Calculated effective hole mass, effective electron mass and volume per atom for crystals that contain oxygen

The effective hole mass, effective electron mass and volume per atom of 10 crystals that contain oxygen were computed in SIESTA 5.4.2 at the AM05 level and are listed here.

```
crystal           hole mass (mₑ)  electron mass (mₑ)  volume per atom (Å³)
HfGeO4 (P-42_1m)             1.9                0.41                 11.09
GaInO3 (R3c)                 1.5                0.17                 11.25
SiGeO4 (P-42_1m)             1.3                0.33                  8.75
Nb2O5 (Pmmn)                 2.0                0.59                 13.98
Si2SnO6 (C2)                 2.8                0.71                 13.87
Au2O3 (Fdd2)                 2.2                0.94                 13.11
MgZnO2 (P3m1)                0.9                0.26                 12.04
SrCaO2 (R-3m)                0.8                0.52                 15.37
MgCdO2 (P3m1)                0.6                0.19                 14.35
HfWO5 (Pm)                   2.0                0.69                 12.92
```

The effective electron mass ranges from 0.17 mₑ for GaInO3 to 0.94 mₑ for Au2O3. The effective hole mass and the effective electron mass mostly rise together across the table. Compare GaInO3 with SrCaO2: the effective hole mass is 1.5 mₑ against 0.8 mₑ, while the effective electron mass is 0.17 mₑ against 0.52 mₑ, so GaInO3 has the smaller effective electron mass despite the larger effective hole mass.